# Table of density and lattice parameter a: crystals of space group P3m1 that contain tellurium

The table lists the density and lattice parameter a of 9 crystals of space group P3m1 that contain tellurium, calculated with WC in GPAW 26.7.0.

| crystal | density (g/cm³) | a (Å) |
|---|---|---|
| Zn2TeSe | 5.6 | 4.130 |
| Pb3TeSeS | 8.2 | 4.341 |
| HgZnTe2 | 7.0 | 4.426 |
| Cd2TeSe | 5.8 | 4.436 |
| MgHgTeSe | 5.9 | 4.436 |
| MgZnCdTe3 | 5.1 | 4.466 |
| AgInTe2 | 6.0 | 4.549 |
| MgCd2Te3 | 5.2 | 4.574 |
| Pb2TeSe | 6.7 | 5.279 |

The lattice parameter a and the density vary here without an evident connection. The lattice parameter a barely differs between HgZnTe2 (4.426 Å) and MgZnCdTe3 (4.466 Å), while the density does: 7.0 g/cm³ against 5.1 g/cm³.